## Results for films with (111) faces: mean nearest-neighbour distance and surface energy

Scope: 11 films with (111) faces. Quantities: mean nearest-neighbour distance and surface energy. All were calculated with CHGNet 0.3.0 in the chgnet package.

| crystal | crystal structure | film | mean nearest-neighbour distance (Å) | surface energy (J/m²) |
|---|---|---|---|---|
| Sn(111) | fcc | 8.2 Å | 3.2990 | 0.21 |
| Ti(111) | fcc | 19.0 Å | 2.8310 | 0.61 |
| Pd3Sn(111) | Cu3Au type | 11.5 Å | 2.8035 | 0.64 |
| ScPt3(111) | Cu3Au type | 9.2 Å | 2.7773 | 0.95 |
| Ni3Sn(111) | Cu3Au type | 6.4 Å | 2.5479 | 1.07 |
| Fe3Ni(111) | Cu3Au type | 4.1 Å | 2.5185 | 1.19 |
| FeNi3(111) | Cu3Au type | 8.1 Å | 2.4653 | 1.30 |
| Ru(111) | fcc | 19.6 Å | 2.6435 | 1.62 |
| Ir(111) | fcc | 13.3 Å | 2.7005 | 1.64 |
| Fe(111) | bcc | 9.8 Å | 2.3896 | 1.72 |
| Ni(111) | fcc | 6.0 Å | 2.4579 | 1.77 |

- The trend is negative. Crystals whose surface energy is higher usually show a smaller mean nearest-neighbour distance.
- An exception: Ir(111) has a higher surface energy than Fe3Ni(111) (1.64 J/m², 1.19 J/m²), but a larger mean nearest-neighbour distance (2.7005 Å, 2.5185 Å).
- The surface energy of Ni(111) is the highest in the set (1.77 J/m²). The surface energy of Sn(111) is the lowest (0.21 J/m²).
- For crystals that contain tin (3 of them), the average surface energy is 0.64 J/m². For the others it is 1.35 J/m².